For 12 crystals of space group R3m, we calculated the density, volume per atom and formation energy with PET-OMAD-S, using UPET. The results are collected in the table that follows. The mean atomic mass in the table is not a result of the calculations. It follows directly from the chemical formula.

| crystal | density (g/cm³) | volume per atom (Å³) | mean atomic mass (u) | formation energy (eV/atom) |
|---|---|---|---|---|
| In2SbN | 6.4 | 23.63 | 91.35 | 0.283 |
| TaPC2 | 8.5 | 11.50 | 58.99 | 0.262 |
| BiSb3 | 7.7 | 31.02 | 143.56 | 0.001 |
| GaIn4Sb4As | 5.6 | 32.10 | 109.10 | -0.090 |
| In2B3N5 | 5.9 | 9.35 | 33.21 | -0.100 |
| Ga4In3As7 | 5.4 | 25.11 | 81.99 | -0.237 |
| Ga4SbAs3 | 5.4 | 24.11 | 78.18 | -0.243 |
| AlIn3P4 | 4.3 | 24.10 | 61.92 | -0.276 |
| Ga5In2P7 | 4.4 | 21.60 | 56.79 | -0.318 |
| Al2Ga3P4N | 3.6 | 18.34 | 40.10 | -0.400 |
| MgZn3Cd3Se7 | 5.2 | 25.32 | 79.32 | -0.683 |
| MgCd3SeS3 | 4.5 | 24.98 | 67.09 | -0.799 |

The density ranges from 3.6 g/cm³ for Al2Ga3P4N up to 8.5 g/cm³ for TaPC2. Crystals with a higher formation energy tend to have a higher density as well. One exception is AlIn3P4. Its formation energy of -0.276 eV/atom is higher than the -0.683 eV/atom of MgZn3Cd3Se7, but its density, at 4.3 g/cm³, is lower than that of MgZn3Cd3Se7, at 5.2 g/cm³.